Calculated degree of spin polarisation near the Fermi level and volume per atom of crystals that contain manganese

The table lists 8 crystals that contain manganese together with their degree of spin polarisation near the Fermi level and volume per atom. All values were calculated with PBEsol in the unnamed plane-wave code.

```
crystal  structure  degree of spin polarisation (%)  volume per atom (Å³)
MnB           Cmcm                               18                 8.050
MnFe3       P4/mmm                               42                10.757
Mn3Ga     P6_3/mmc                               63                11.342
Mn3Al     P6_3/mmc                               57                11.452
Nd2MnO4     I4/mmm                               79                13.039
Mn3Sn     P6_3/mmc                               23                13.244
MnS      rock salt                               20                15.221
MnGa4        Im-3m                               45                16.727
```

The degree of spin polarisation near the Fermi level ranges from 18 % for MnB to 79 % for Nd2MnO4. So Nd2MnO4 has the highest value, and MnB has the lowest. Now we compare the volume per atom with the degree of spin polarisation near the Fermi level. In this table, no clear relation between them can be seen. Compare Nd2MnO4 and Mn3Sn. Their volumes per atom are nearly equal, 13.039 Å³ and 13.244 Å³. Their degrees of spin polarisation near the Fermi level differ clearly, 79 % against 23 %.